## Computed work function and density of states near the Fermi level for films with (111) faces

Calculated work function and density of states near the Fermi level for 10 films with (111) faces follow. Method: PBE, program: Quantum ESPRESSO. The crystal structures used here had been relaxed with PBEsol.

```
crystal,crystal structure,film,work function (eV),DOS within 0.2 eV of the Fermi level (states/eV per atom)
Pd(111),fcc,13.4 Å,5.21,2.17
Ni(111),fcc,18.0 Å,5.09,1.66
MgZr3(111),–,"10 Å, Mg at the surface",4.01,1.25
Fe3Pt(111),Cu3Au type,8.5 Å,4.92,1.16
Ta(111),bcc,6.6 Å,3.79,1.15
Ir(111),fcc,11.1 Å,5.51,1.14
TiPd3(111),Cu3Au type,4.5 Å,4.95,0.92
Cu3Sb2(111),–,"10 Å, Sb at the surface",3.50,0.35
Cu(111),–,"10 Å, Cu at the surface",4.82,0.32
Au(111),fcc,7.1 Å,5.15,0.31
```

Within these crystals, density of states near the Fermi level says little about work function. The density of states near the Fermi level of Fe3Pt(111) and Ta(111) is almost equal, 1.16 states/eV per atom and 1.15 states/eV per atom. Their work function differs clearly: 4.92 eV against 3.79 eV. Density of states near the Fermi level ranges from 0.31 states/eV per atom for Au(111) to 2.17 states/eV per atom for Pd(111).